This table collects calculated values of mean nearest-neighbour distance and surface energy for 8 films with (111) faces that contain iron. The calculations used PET-OMat-S as implemented in UPET 0.3.1.

```
crystal     crystal structure   film  mean nearest-neighbour distance (Å)  surface energy (J/m²)
Fe(111)                   bcc  5.7 Å                               2.3788                  2.775
Fe3Ni(111)         Cu3Au type  6.0 Å                               2.4461                  2.221
FeNi3(111)         Cu3Au type  8.2 Å                               2.4548                  2.089
Fe3Ge(111)         Cu3Au type  8.3 Å                               2.5223                  1.599
GaFe3(111)         Cu3Au type  8.4 Å                               2.5259                  1.814
Fe3Pt(111)         Cu3Au type  8.6 Å                               2.5970                  1.959
FePd3(111)         Cu3Au type  6.7 Å                               2.6842                  1.456
FePt3(111)         Cu3Au type  6.7 Å                               2.7141                  1.634
```

As a rule, a larger mean nearest-neighbour distance goes with a lower surface energy, though the rule need not hold for every pair. Compare Fe3Pt(111) with Fe3Ge(111). The mean nearest-neighbour distance is 2.5970 Å for Fe3Pt(111) and 2.5223 Å for Fe3Ge(111). The surface energy, however, is 1.959 J/m² for Fe3Pt(111) and 1.599 J/m² for Fe3Ge(111), so it is higher for Fe3Pt(111). Of all crystals in the table, FePt3(111) has the largest mean nearest-neighbour distance, at 2.7141 Å. The smallest mean nearest-neighbour distance belongs to Fe(111), at 2.3788 Å.